Films with (100) faces compared by surface energy and mean nearest-neighbour distance

The table lists the surface energy and mean nearest-neighbour distance of 11 films with (100) faces. All values were calculated with PBE in Quantum ESPRESSO.

| crystal | crystal structure | film | surface energy (J/m²) | mean nearest-neighbour distance (Å) |
|---|---|---|---|---|
| Ga2InBi3(100) | I-4m2 | 9.3 Å | 0.28 | 2.81 |
| Mg6SiGe2(100) | Immm | 6.8 Å | 0.82 | 2.73 |
| LaRhGe3(100) | I4mm | 6.7 Å | 0.93 | 2.60 |
| Al2CuAg(100) | Imm2 | 4.4 Å | 1.06 | 2.55 |
| NiPtGe2(100) | Pmn2_1 | 5.5 Å | 1.21 | 2.40 |
| LaCuSeO(100) | P4/nmm | 8.1 Å | 0.64 | 2.35 |
| Zr4TiC5(100) | C2/m | 14.2 Å | 3.55 | 2.21 |
| Ti2NbN3(100) | C2/m | 6.5 Å | 1.21 | 2.06 |
| HfTiN(100) | Pmn2_1 | 4.7 Å | 2.34 | 2.03 |
| NbVO5(100) | Pmn2_1 | 7.4 Å | 0.36 | 1.74 |
| SiO2(100) | Pna2_1 | 5.1 Å | 0.67 | 1.63 |

No clear link between surface energy and mean nearest-neighbour distance appears here.